Table of surface energy and mean nearest-neighbour distance for films that contain tungsten

This table gives surface energy and mean nearest-neighbour distance for 8 films that contain tungsten, all values calculated with PET-OMat-S in UPET 0.3.1.

| crystal | crystal structure | film | surface energy (J/m²) | mean nearest-neighbour distance (Å) |
|---|---|---|---|---|
| W3Si4Ge2(010) | Fmm2 | 20.8 Å | 1.597 | 2.588 |
| WMoSi2Ge2(100) | C2/m | 4.0 Å | 1.589 | 2.553 |
| W3Mo(0001) | R-3m | 4.6 Å | 3.392 | 2.500 |
| WMo3(0001) | R-3m | 3.7 Å | 2.989 | 2.465 |
| TiWPC(11-20) | R3m | 6.3 Å | 1.895 | 2.176 |
| W2C(001) | Pbcn | 5.2 Å | 2.979 | 2.056 |
| BaWO4(110) | I4_1/amd | 11.3 Å | 0.357 | 1.963 |
| WN2(11-20) | P6_3/mmc | 5.8 Å | 3.165 | 1.580 |

W3Si4Ge2(010) has the largest mean nearest-neighbour distance in the table, at 2.588 Å, and WN2(11-20) the smallest, at 1.580 Å. No consistent connection between mean nearest-neighbour distance and surface energy appears in the table.